For this report I calculated the mean nearest-neighbour distance, density of states near the Fermi level and formation energy of 12 crystals that contain chromium, using r2SCAN in VASP, and the results are gathered in the table below. It should be said that the mean atomic mass is taken from the formula and is not an output of the calculations.

```
crystal   structure  mean atomic mass (u)  mean nearest-neighbour distance (Å)  DOS within 0.2 eV of the Fermi level (states/eV per atom)  formation energy (eV/atom)
CrN        P6_3/mmc                  33.0                                2.009                                                        0.7                     -0.4977
Cr3W2N5       P-6m2                  59.4                                2.083                                                        0.8                     -0.3490
Ta3Cr5       P4/mmm                 100.4                                2.568                                                        0.6                      0.1749
Cr3NiBi4      P-3m1                 131.3                                2.807                                                        0.4                      0.1038
CrMo2N3       P-6m2                  47.7                                2.115                                                        0.6                     -0.4307
TaCrCN         P3m1                  64.7                                2.105                                                        0.5                     -0.3596
CrCdTe2         R3m                 104.9                                2.748                                                        0.5                     -0.3546
Cr3GaB4        Pmmm                  33.6                                1.953                                                        0.5                     -0.2442
LaCr2B6        Immm                  34.2                                1.986                                                        0.4                     -0.4883
CrW7           C2/m                 167.4                                2.694                                                        0.5                      0.0750
CrMoN2     P6_3/mmc                  44.0                                2.064                                                        0.6                     -0.4506
Cr2Al        I4/mmm                  43.7                                2.436                                                        0.8                      0.0264
```

Cr3NiBi4 comes out with the largest mean nearest-neighbour distance in the table, 2.807 Å, whilst Cr3GaB4 has the smallest mean nearest-neighbour distance, 1.953 Å. Crystals whose mean nearest-neighbour distance is larger mostly turn out to have a higher mean atomic mass as well. Cr2Al and Cr3W2N5 are a case where the tendency fails, since Cr2Al has the larger mean nearest-neighbour distance (2.436 Å compared with 2.083 Å) but a mean atomic mass that is lower (43.7 u compared with 59.4 u).